## Volume per atom and formation energy of crystals that contain sulfur from calculation

This table gives the volume per atom and formation energy of 8 crystals that contain sulfur. Every value was computed with PBE using GPAW 26.7.0.

| crystal | volume per atom (Å³) | formation energy (eV/atom) |
|---|---|---|
| MgZn4CdSe2S4 (C222) | 22.642 | −0.8496 |
| Zn6Se5S (Cm) | 22.959 | −0.7266 |
| Cd3Pb3Te3Se2S (Cm) | 28.547 | −0.4069 |
| In4Se2SCl (Cm) | 29.137 | −0.4134 |
| RbKMg4As2S2 (C222) | 30.512 | −0.8100 |
| Cd6Te3SeS2 (P31m) | 31.315 | −0.5180 |
| ZnHg8Te6S3 (P31m) | 32.500 | −0.1964 |
| Cs2MnS2 (Ibam) | 34.069 | −0.9698 |

In this set, knowing the formation energy of a crystal says little about its volume per atom. Among all entries, ZnHg8Te6S3 shows the highest formation energy (−0.1964 eV/atom) and Cs2MnS2 the lowest (−0.9698 eV/atom).